Computed lattice parameter b, density and minimum direct gap for a set of crystals of space group P-1 that contain fluorine

With the unnamed code, the lattice parameter b, density and minimum direct gap were computed at the r2SCAN+D3(BJ) level for 6 crystals of space group P-1 that contain fluorine, which are collected in the following table. These calculations give no indication of whether every crystal listed can be made. Some of the crystals exist only on paper.

| crystal | b (Å) | density (g/cm³) | minimum direct gap (eV) |
|---|---|---|---|
| PH2C8OF3 | 6.0952 | 1.90 | 1.662 |
| PH2C8SF3 | 6.1075 | 1.97 | 1.846 |
| PH2SeC8F3 | 6.1490 | 2.31 | 1.677 |
| TeH2C10O2F4 | 9.0835 | 2.55 | 2.904 |
| PbH22C16Br6N2F2 | 8.1078 | 2.63 | 1.325 |
| HgH4C3NF2 | 7.1899 | 4.49 | 2.792 |

Of all entries, TeH2C10O2F4 has the largest lattice parameter b, at 9.0835 Å, and PH2C8OF3 the smallest, at 6.0952 Å. For most crystals in the table, a higher density is accompanied by a larger lattice parameter b. Against this tendency, the lattice parameter b of HgH4C3NF2 (7.1899 Å) is smaller than that of TeH2C10O2F4 (9.0835 Å), even though the density of HgH4C3NF2 (4.49 g/cm³) is higher than that of TeH2C10O2F4 (2.55 g/cm³).